Calculated values of effective hole mass, effective electron mass and band gap for crystals that contain germanium

The effective hole mass, effective electron mass and band gap of 10 crystals that contain germanium were computed at the r2SCAN level with GPAW. The table below gives the results. The geometries came from an earlier relaxation with PBEsol. No calculation was needed for the mean atomic mass, which followed from the formula.

```
crystal               hole mass (mₑ)  electron mass (mₑ)  mean atomic mass (u)  band gap (eV)
GeF2 (P2_12_12_1)               1.65                0.98                 36.88          4.369
MgZnGe2O6 (R3)                  2.19                0.30                 33.09          3.655
ZrGe2SnO8 (C222)                3.36                0.39                 40.27          2.703
ZnCu2GeS4 (I-4)                 0.44                0.18                 49.17          0.993
TlGeI2Br (Cm)                   0.17                0.23                122.14          0.926
Sr3Ga3SiGe2H3 (R3)              0.43                0.27                 54.03          0.718
Si5Ge3 (Amm2)                   0.18                0.35                 44.79          0.569
GeSnS2 (Pm)                     0.22                0.20                 63.86          0.498
Ge2Bi2Te5 (Cm)                  0.15                0.16                133.47          0.329
ZnGeSeC (I2_12_12_1)            0.20                0.33                 57.25          0.312
```

The effective electron mass mostly fell as the mean atomic mass rose across the table. An exception appeared between ZrGe2SnO8 and MgZnGe2O6. The mean atomic mass was 40.27 u for ZrGe2SnO8 and 33.09 u for MgZnGe2O6, but the effective electron mass was 0.39 mₑ and 0.30 mₑ, so the effective electron mass of ZrGe2SnO8 was larger. Across the table, the effective electron mass ranged from 0.16 mₑ for Ge2Bi2Te5 to 0.98 mₑ for GeF2.

Not all of these crystals are necessarily obtainable in practice, and some are purely hypothetical. Calculations of this kind did not settle that question.